# Crystals of space group R3m that contain nitrogen, calculated mean nearest-neighbour distance, density and basal-plane lattice thermal conductivity at 300 K

In the table, 8 crystals of space group R3m that contain nitrogen are given with their mean nearest-neighbour distance, density and basal-plane lattice thermal conductivity at 300 K, which were obtained from PET-OMat-S+D3(BJ) calculations in UPET.

```
crystal    mean nearest-neighbour distance (Å)  density (g/cm³)  basal-plane lattice thermal conductivity at 300 K (W/(m K))
AlN                                     1.8897             3.26                                                       247.69
AlBN2                                   1.6413             3.34                                                        26.79
ScAlN2                                  1.9464             3.36                                                        94.66
GaAlN2                                  1.9046             4.72                                                       171.25
InAlN2                                  1.9527             5.44                                                        95.31
ScAlIn2N4                               2.2128             6.62                                                         7.15
YScIn2N4                                2.3170             6.83                                                         8.03
ScGaIn2N4                               2.2426             7.20                                                         4.62
```

A tendency can be seen for the mean nearest-neighbour distance to be larger in crystals whose density is higher. AlBN2 and AlN go against this. Although the density of AlBN2 (3.34 g/cm³) is higher than that of AlN (3.26 g/cm³), a smaller mean nearest-neighbour distance is obtained for AlBN2: 1.6413 Å against 1.8897 Å. The largest mean nearest-neighbour distance in the table is found for YScIn2N4 (2.3170 Å), the smallest for AlBN2 (1.6413 Å).